## Debye temperature, mean nearest-neighbour distance and elastic constant C13 for a set of crystals that contain germanium

The values of Debye temperature, mean nearest-neighbour distance and elastic constant C13 in this table are calculated, not measured. They come from PET-OMat-S runs in UPET for 10 crystals that contain germanium.

```
crystal	structure	elastic Debye temperature (K)	mean nearest-neighbour distance (Å)	C13 (GPa)
Ac4CuHgGe2	R-3m	143.95	3.31	36
GePb4Te5	R-3m	166.21	3.21	31
PtGeTeS	R3m	207.61	2.66	58
CaMgGeSe3	P-6	221.20	2.72	12
Co2Ni2SiGe	P3m1	349.36	2.34	104
Ge3C	P-6m2	352.44	2.13	44
Hf3Co3SiGe2	P-62m	367.20	2.52	134
Hf5GeN8	R-3m	379.77	2.09	128
Ru2SiGe	P4/mmm	449.17	2.59	126
MnGeO3	R3c	609.43	1.94	81
```

The mean nearest-neighbour distance tends to fall as the Debye temperature rises. Some crystals do not follow this. Compare Ru2SiGe with Ge3C. The Debye temperature of Ru2SiGe is higher, at 449.17 K versus 352.44 K. Its mean nearest-neighbour distance, at 2.59 Å versus 2.13 Å, is larger all the same. Not every crystal here is known to be makeable. Some of them exist only as calculations.